The table lists mean nearest-neighbour distance and shear modulus for 7 crystals that contain tellurium. We compute every value with PET-MAD-S 1.6+D3(BJ), running UPET 0.3.1.

```
crystal                mean nearest-neighbour distance (Å)  shear modulus (GPa)
Cd4Te2SeS (Pmm2)                                      2.65                13.58
InAgTeSe (I2_12_12_1)                                 2.67                12.61
W2TeSe3 (Imm2)                                        2.56                27.91
Zn2BeHg3Te6 (Cm)                                      2.62                17.76
MgCdHgTe3 (C222)                                      2.80                11.19
In2TeS (Pmn2_1)                                       2.67                18.51
Mg2Cd2Te2SeS (Pmm2)                                   2.60                15.26
```

When the shear modulus goes up, the mean nearest-neighbour distance mostly goes down. Not every pair follows it. In2TeS has a shear modulus of 18.51 GPa and Mg2Cd2Te2SeS one of 15.26 GPa, but the mean nearest-neighbour distance of In2TeS is 2.67 Å, which is larger than the 2.60 Å of Mg2Cd2Te2SeS. Group the 3 crystals that contain cadmium together, and their mean shear modulus comes to 13.34 GPa. The rest come to 19.20 GPa. The shear modulus runs from 11.19 GPa for MgCdHgTe3 up to 27.91 GPa for W2TeSe3.